The table below collects the band gaps for 19 crystals that contain aluminium, computed with AM05 in SIESTA 5.4.2. These calculations start from structures relaxed earlier with another method, namely PBEsol. Keep in mind that the mean atomic mass is not an output of the calculations, because the formula fixes it.

| crystal | structure | mean atomic mass (u) | band gap (eV) |
|---|---|---|---|
| Al3GaO6 | R-3 | 25 | 4.793 |
| ScAl3N4 | P3m1 | 23 | 3.046 |
| YAl3N4 | P3m1 | 28 | 2.392 |
| YAl2GaN4 | Cm | 34 | 2.185 |
| Al5GaP6 | P31m | 33 | 1.656 |
| GaAlP2 | Cm | 40 | 1.534 |
| ScAl2GaN4 | R-3m | 28 | 1.177 |
| Al2Ga3InAs6 | P31m | 69 | 0.568 |
| MgTiAl2O6 | P4/mmm | 22 | 0.465 |
| GaAlSb2 | P3m1 | 85 | 0.406 |
| CaTiAl2O6 | P4/mmm | 24 | 0.384 |
| AlGaMo6 | Pm-3 | 84 | 0.000 |
| AlGaAsN | Pmm2 | 46 | 0.000 |
| Al3Co | R-3m | 35 | 0.000 |
| AlGaIn4Sb2As4 | P3m1 | 92 | 0.000 |
| AlInBiP | R3m | 95 | 0.000 |
| Zr6Hf4VAlN12 | C2 | 63 | 0.000 |
| Al3NiPt | P3m1 | 67 | 0.000 |
| HfAlPd | half-Heusler | 104 | 0.000 |

On the whole, band gap and mean atomic mass pull in opposite directions, in the sense that crystals whose band gap is larger mostly have a lower mean atomic mass. One exception is GaAlSb2 against Al3Co: GaAlSb2 has the larger band gap (0.406 eV against 0.000 eV), yet its mean atomic mass is higher, 85 u against 35 u.